### Results for crystals of space group R3: shear modulus and density

We computed the shear modulus and density of 11 crystals of space group R3 at the GFN1-xTB level in tblite 0.8.0, and the table gathers the values.

\begin{tabular}{lrr}
\hline
crystal & shear modulus (GPa) & density (g/cm³) \\
\hline
Ge7C5 & 73.2 & 5.4 \\
Ge7Sn5 & 23.3 & 5.6 \\
YAl2Ga5O12 & 27.1 & 5.4 \\
AlGa7Sb2As6 & 30.1 & 5.5 \\
AlGa7As6N2 & 33.4 & 5.5 \\
Si5SnC6 & 119.1 & 4.0 \\
Cu5AuCl6 & 9.7 & 4.6 \\
Al5InAsP5 & 32.1 & 3.0 \\
AlGa5As6 & 29.4 & 4.8 \\
In7As6P & 13.6 & 5.5 \\
Co6PdPtSi8 & 53.7 & 7.4 \\
\hline
\end{tabular}

Comparing the density with the shear modulus, no clear trend emerges across these crystals. The density ranges from 3.0 g/cm³ for Al5InAsP5 to 7.4 g/cm³ for Co6PdPtSi8.